Listed below are 9 sheets that contain chlorine with their band gap, ionisation energy, electron affinity and mean nearest-neighbour distance. All values were calculated with PBE+D3(BJ), using GPAW 26.7.0.

```
crystal                              form  band gap (eV)  ionisation energy (eV)  electron affinity (eV)  mean nearest-neighbour distance (Å)
CaCl2       parallel, Cl over a deeper Cl           5.52                    8.06                     2.5                               2.7430
ZnCl2                            3 layers           3.98                    7.67                     3.7                               2.2879
BeCl2                            3 layers           5.83                    7.58                     1.8                               2.2509
NiCl2                            3 layers           1.09                    6.53                     5.4                               2.3857
YCl3                             2 layers           4.81                    8.27                     3.5                               2.6378
ZrSnN2Cl2                    single layer           1.41                    7.07                     5.7                               2.3122
Bi4BrCl3O4                   single layer           2.64                    7.35                     4.7                               2.5802
HfNCl                        single layer           2.17                    6.16                     4.0                               2.2869
CuCl                             3 layers           2.27                    5.76                     3.5                               2.1654
```

- The smallest mean nearest-neighbour distance is that of CuCl, 2.1654 Å. The largest is that of CaCl2, 2.7430 Å.
- Crystals with a higher ionisation energy mostly have a larger mean nearest-neighbour distance as well.
- BeCl2 goes against this. Its ionisation energy is higher than that of NiCl2 (7.58 eV against 6.53 eV), yet its mean nearest-neighbour distance is smaller (2.2509 Å against 2.3857 Å).